This entry collects calculated values of the net spin moment per atom, density of states near the Fermi level and work function for 8 films that contain nickel. All calculations were carried out in VASP 6.6.1 at the PBE level.

```
crystal         crystal structure                     film  net moment per atom (μB)  DOS within 0.2 eV of the Fermi level (states/eV per atom)  work function (eV)
Fe2CoNi(110)                 Pmmm                    4.1 Å                       2.0                                                       1.06               4.757
Fe3Ni2(010)                  Fmmm                    5.7 Å                       1.9                                                       1.16               4.702
Fe2Ni(001)                 I4/mmm                   11.1 Å                       2.0                                                       0.94               4.604
Fe3CoNi2(010)                C2/m                    7.2 Å                       1.9                                                       1.10               4.599
FeCoNi2B2(110)               Fmm2                    5.4 Å                       0.7                                                       0.87               4.565
Ni5Ag2(100)                  C2/m                    5.1 Å                       0.4                                                       1.23               4.553
FeNi(11-20)               WC type                    7.6 Å                       1.7                                                       1.10               4.202
FeNiCu3(001)                    –  11 Å, Fe at the surface                       0.7                                                       0.73               4.005
```

For most pairs of crystals in the table, the one with the larger net spin moment per atom also has the larger work function. One departure from this pattern concerns FeNi(11-20) and FeCoNi2B2(110). The net spin moment per atom of FeNi(11-20) is larger (1.7 μB against 0.7 μB), while its work function is smaller (4.202 eV against 4.565 eV). Of all entries, the work function is largest for Fe2CoNi(110) and smallest for FeNiCu3(001), the values being 4.757 eV and 4.005 eV respectively.